# Point defects in crystals that contain silicon: calculated change in volume per atom and density of states near the Fermi level

This table lists 11 point defects in crystals that contain silicon together with their change in volume per atom and density of states near the Fermi level, each computed with r2SCAN as implemented in the unnamed plane-wave code.

| crystal | crystal structure | defect | change in volume (%) | DOS within 0.4 eV of the Fermi level (states/eV per atom) |
|---|---|---|---|---|
| Si2Ge9C | P3m1 | P-doped, cell of 36 atoms | −0.02 | 0.138 |
| Pd2Si | Pnma | Cd-doped, cell of 24 atoms | 2.21 | 0.227 |
| TaSi2 | Fddd | 12.5% Zr | 1.37 | 0.262 |
| PdPt3Si4 | Pm | Sb-doped, cell of 32 atoms | 2.48 | 0.264 |
| Ni2SiGe | P2_1/m | Zn-doped, cell of 32 atoms | 0.36 | 0.274 |
| NiSi | P2_13 | Bi-doped, cell of 32 atoms | 7.51 | 0.317 |
| Ti4Si5Ge3 | C2 | 6.67% Sb | 1.96 | 0.326 |
| NiSi2 | fluorite | Ta-doped, cell of 24 atoms | 4.71 | 0.338 |
| Ti2WMoSi4 | Pmm2 | 12.5% Ge, +1.5% biaxial strain in the (001) plane | 0.89 | 0.398 |
| Hf3Si2 | P4/mbm | 4.17% Nb | −0.62 | 0.604 |
| Ti3VSi2Ge2 | Pmmm | 25% Al, −1.6% biaxial strain in the (001) plane | 0.91 | 0.612 |

The data provide no clear evidence of a correlation between the density of states near the Fermi level and the change in volume per atom. Across the table, the change in volume per atom spans from −0.62 % in Hf3Si2 with 4.17% Nb up to 7.51 % in Bi-doped NiSi.